## Effective electron mass, effective hole mass and band gap of crystals that contain aluminium: calculated values

The table lists the effective electron mass, effective hole mass and band gap of 16 crystals that contain aluminium, as calculated with WC in FLEUR. The structures used here had been relaxed beforehand with PBEsol. The mean atomic mass is included for reference and follows from the formula rather than from the calculations.

```
crystal    structure  electron mass (mₑ)  hole mass (mₑ)  mean atomic mass (u)  band gap (eV)
AlGa4As5         I-4                0.04             0.1                  68.0          0.586
Al2GaSbP2       Imm2                0.16             0.2                  51.2          0.671
Al2AsP         P-4m2                0.29             0.3                  40.0          1.114
Al2InP3         P3m1                0.34             0.3                  43.6          1.165
Al5As3P2         R3m                0.32             0.3                  42.2          1.196
Al2GaP2N        Imm2                0.21             0.3                  33.3          0.773
Al4AsP3        I-42m                0.30             0.3                  34.5          1.281
InAlN2           R3m                0.13             0.3                  42.5          0.816
Sc2AlN3        P-3m1                0.29             0.4                  26.5          0.310
GaAlN2         P-4m2                0.25             0.5                  31.2          2.784
AlGaB2N4        Amm2                0.48             0.6                  21.8          3.029
YAl2InN4         R3m                0.48             0.6                  39.2          1.165
AlN         wurtzite                0.30             0.7                  20.5          4.109
AlInS3      P6_3/mmc                0.14             0.8                  47.6          1.102
YAlN2          P-4m2                0.29             1.1                  36.0          0.788
La2YAlO6        P3m1                0.60             4.0                  49.0          2.823
```

Crystals with a larger band gap tend to have a larger effective electron mass as well. Against the trend, a larger band gap is found for InAlN2 than for Sc2AlN3 (0.816 eV and 0.310 eV), whereas the effective electron mass of InAlN2 is smaller: 0.13 mₑ, compared with 0.29 mₑ. For La2YAlO6 an effective electron mass of 0.60 mₑ was obtained, the largest in the set, and for AlGa4As5 one of 0.04 mₑ, the smallest. The 3 crystals that contain yttrium have a mean effective electron mass of 0.46 mₑ. For the others, the mean is 0.25 mₑ.